**Crystals that contain nitrogen: calculated density and volume per atom**

The following table summarises calculated density and volume per atom for 16 crystals that contain nitrogen, obtained with PET-OMAD-S in UPET 0.3.1. The mean atomic mass listed in the table is obtained from the formula, not from the calculations.

| crystal | mean atomic mass (u) | density (g/cm³) | volume per atom (Å³) |
|---|---|---|---|
| In4Sb3N (P-43m) | 104.82 | 6.07 | 28.7 |
| Ta2WN3 (P3) | 97.96 | 14.73 | 11.0 |
| Pt2AsN3 (P2_1) | 84.52 | 11.99 | 11.7 |
| W2MoN3 (P-6m2) | 84.28 | 13.94 | 10.0 |
| In4AsN3 (Pm-3m) | 72.03 | 7.78 | 15.4 |
| Hf3Ti2N5 (C2/m) | 70.12 | 10.98 | 10.6 |
| Sc2TaBiN4 (P-6m2) | 66.98 | 9.27 | 12.0 |
| WMo3N4 (P6_3mc) | 65.96 | 11.11 | 9.9 |
| Al6Sb4AsN (P3m1) | 61.49 | 4.15 | 24.6 |
| TaZn2N3 (C2/m) | 58.96 | 9.50 | 10.3 |
| Ba2Ru2N3F3 (Fmm2) | 57.58 | 5.13 | 18.6 |
| YGa2Sb2N5 (I-4m2) | 54.19 | 5.95 | 15.1 |
| Nb2Mo2CN3 (P3m1) | 53.97 | 8.63 | 10.4 |
| ScAl3In2N6 (P31m) | 36.63 | 4.79 | 12.7 |
| Sc2GaN3 (C2/m) | 33.61 | 5.26 | 10.6 |
| SrMg2N2 (P-3m1) | 32.85 | 3.83 | 14.2 |

The two ends of the range in volume per atom are marked by In4Sb3N, with 28.7 Å³, and by WMo3N4, with 9.9 Å³. The volume per atom and the density broadly move in opposite directions. Where the volume per atom is larger, the density is usually lower.

A counterexample is provided by In4Sb3N, whose volume per atom of 28.7 Å³ is larger than the 14.2 Å³ of SrMg2N2, while its density of 6.07 g/cm³ is higher than that of SrMg2N2, which is 3.83 g/cm³. Density is the mean atomic mass divided by the volume per atom. For In4Sb3N the volume per atom is larger than for SrMg2N2, but the mean atomic mass is larger still in proportion, 104.82 u against 32.85 u. This is why In4Sb3N is the denser crystal.